**Results for point defects in crystals that contain oxygen: gap between filled and empty levels and distance to the site's neighbours**

The table below lists the gap between filled and empty levels and distance to the site's neighbours of 9 point defects in crystals that contain oxygen, which I calculated with PBEsol in the unnamed code.

```
crystal    crystal structure                      defect  gap between filled and empty levels (eV)  mean distance to neighbours (Å)
Li2TaNbO6                 R3  Ti-doped, cell of 40 atoms                                       0.0                            1.972
CdSbO3                    R3  Ga-doped, cell of 40 atoms                                       0.0                            2.081
SrSnO3                  Pnma                    12.5% In                                       0.0                            2.139
La2ScInO6             P2_1/c  Sn-doped, cell of 40 atoms                                       0.0                            2.163
Y2O3                    Ia-3  Au-doped, cell of 40 atoms                                       0.6                            2.259
Na2BiSbO4                 C2   F-doped, cell of 32 atoms                                       0.0                            2.348
La2O3                  P-3m1   V-doped, cell of 45 atoms                                       0.6                            2.527
BaMoO4                I4_1/a  Na-doped, cell of 24 atoms                                       0.0                            2.687
BaWO4                 I4_1/a  Cs-doped, cell of 24 atoms                                       0.0                            2.915
```

Plotting the gap between filled and empty levels against the distance to the site's neighbours for these crystals gave no clear pattern. The smallest distance to the site's neighbours belonged to Ti-doped Li2TaNbO6 (1.972 Å) and the largest distance to the site's neighbours to Cs-doped BaWO4 (2.915 Å).